Consider the 6 crystals that contain tin in the table below, whose band gap and effective electron mass have been obtained from LDA calculations run in PySCF 2.15.1. We start from structures that had already been relaxed with PBE+D3(BJ). The mean atomic mass is simply obtained from the formula of each crystal, not from the calculations.

| crystal | band gap (eV) | electron mass (mₑ) | mean atomic mass (u) |
|---|---|---|---|
| Sn3Se5S (P3m1) | 0.297 | 0.26 | 87.01 |
| Sn3Se4S2 (R3) | 0.418 | 0.27 | 81.79 |
| PtSnS4 (P-3m1) | 0.385 | 0.38 | 73.67 |
| Sn3Se2S4 (Cm) | 0.709 | 0.31 | 71.37 |
| Sn2SeS3 (P-3m1) | 0.782 | 0.38 | 68.76 |
| SnS2 (P6_3mc) | 0.820 | 0.34 | 60.94 |

The band gap is largest for SnS2, at 0.820 eV, and smallest for Sn3Se5S, at 0.297 eV. The band gap and the mean atomic mass tend to move in opposite directions: where the band gap is larger, the mean atomic mass is usually lower. One exception is Sn3Se4S2 compared with PtSnS4. Its band gap of 0.418 eV exceeds the 0.385 eV of PtSnS4, while its mean atomic mass of 81.79 u is higher than the 73.67 u of PtSnS4.